VASP was used with PBE to calculate the density, lattice parameter a and minimum direct gap of 9 crystals of space group P3_221. The table gives the results. Unlike the other columns, the mean atomic mass is fixed by the formula. It was not calculated.

<table>
<tr><th>crystal</th><th>density (g/cm³)</th><th>mean atomic mass (u)</th><th>a (Å)</th><th>minimum direct gap (eV)</th></tr>
<tr><td>AlNO4</td><td>2.836</td><td>17.50</td><td>4.490</td><td>5.44</td></tr>
<tr><td>AlBiO4</td><td>4.971</td><td>49.99</td><td>5.304</td><td>1.25</td></tr>
<tr><td>GaNO4</td><td>3.861</td><td>24.62</td><td>4.506</td><td>3.77</td></tr>
<tr><td>TiO2</td><td>2.193</td><td>26.62</td><td>5.756</td><td>3.40</td></tr>
<tr><td>Te</td><td>6.045</td><td>127.60</td><td>4.516</td><td>0.20</td></tr>
<tr><td>AlSbO4</td><td>3.592</td><td>35.46</td><td>5.328</td><td>2.68</td></tr>
<tr><td>InNO4</td><td>5.112</td><td>32.14</td><td>4.435</td><td>1.90</td></tr>
<tr><td>AlAsO4</td><td>3.149</td><td>27.65</td><td>5.141</td><td>3.91</td></tr>
<tr><td>SiO2</td><td>2.476</td><td>20.03</td><td>5.029</td><td>5.97</td></tr>
</table>

Where the minimum direct gap is larger, the mean atomic mass is mostly lower. AlSbO4 and InNO4 break the tendency. With 2.68 eV, the minimum direct gap of AlSbO4 is larger than the 1.90 eV of InNO4. Its mean atomic mass, 35.46 u, is higher than the 32.14 u of InNO4.